**Calculated volume per atom and minimum optical phonon frequency of crystals of two elements**

For 7 crystals of two elements, the table gives volume per atom and minimum optical phonon frequency as calculated with rev-vdW-DF2 in CP2K.

```
crystal,volume per atom (Å³),min. optical phonon at Γ (cm⁻¹)
V2W (I4/mmm),14.1,204.94
MoB (Cmcm),10.4,190.80
Sn3N4 (I-43d),15.4,83.68
PdTe (NiAs type),22.3,79.06
SiGe2 (I-4m2),22.7,78.16
NiHg4 (Im-3m),23.1,36.26
IrSe2 (rutile),21.1,-97.68
```

The minimum optical phonon frequency ranges from −97.68 cm⁻¹ for IrSe2 to 204.94 cm⁻¹ for V2W. In most cases, the crystals with the larger volume per atom have the lower minimum optical phonon frequency. One exception is SiGe2. Its volume per atom is larger than that of IrSe2, 22.7 Å³ against 21.1 Å³, but its minimum optical phonon frequency is higher, 78.16 cm⁻¹ against −97.68 cm⁻¹. Negative entries in the table denote imaginary frequencies. Where one appears, the structure is not stable in this form.